Calculated values of ionisation energy, electron affinity and band gap for 13 films that contain germanium follow. Method: LDA. Program: SIESTA. Structures had been relaxed with PBEsol before these calculations.

| crystal | crystal structure | film | ionisation energy (eV) | electron affinity (eV) | band gap (eV) |
|---|---|---|---|---|---|
| Ge3TeSeS(010) | Cm | 7.9 Å | 5.045 | 4.284 | 0.761 |
| Si5Ge(100) | I-4m2 | 5.8 Å, H-capped | 4.867 | 3.459 | 1.408 |
| ZnGeP2(110) | I-42d | 7.7 Å | 5.333 | 4.756 | 0.577 |
| Si3Ge(11-20) | P3m1 | 7.7 Å, H-capped | 4.921 | 3.300 | 1.621 |
| TiGeO4(010) | Cmmm | 6.4 Å | 8.030 | 6.344 | 1.686 |
| MgGeO3(0001) | R-3 | 18.3 Å | 5.967 | 2.236 | 3.731 |
| ZnGeN2(100) | Pna2_1 | 5.4 Å | 5.845 | 4.236 | 1.608 |
| SiGe(001) | Pmma | 11.1 Å, H-capped | 4.810 | 3.739 | 1.071 |
| Si3Ge2Sn(100) | Imm2 | 6.0 Å, H-capped | 4.591 | 3.527 | 1.064 |
| GeC(10-10) | wurtzite | 5.6 Å, H-capped | 4.661 | 1.636 | 3.024 |
| GeO2(100) | rutile | 17.7 Å | 8.396 | 6.802 | 1.593 |
| GeSn(11-20) | R-3m | 6.5 Å, H-capped | 4.754 | 3.896 | 0.858 |
| Ge3N4(0001) | – | 8 Å, N at the surface | 6.106 | 5.431 | 0.675 |

The electron affinity is largest for GeO2(100) and smallest for GeC(10-10), at 6.802 eV and 1.636 eV. A larger electron affinity tends to go with a higher ionisation energy. GeSn(11-20) is an exception: its electron affinity is larger than that of MgGeO3(0001) (3.896 eV against 2.236 eV), yet its ionisation energy is lower (4.754 eV against 5.967 eV). Crystals that contain oxygen (3 in the table) average 5.127 eV in electron affinity, the remaining ones 3.826 eV.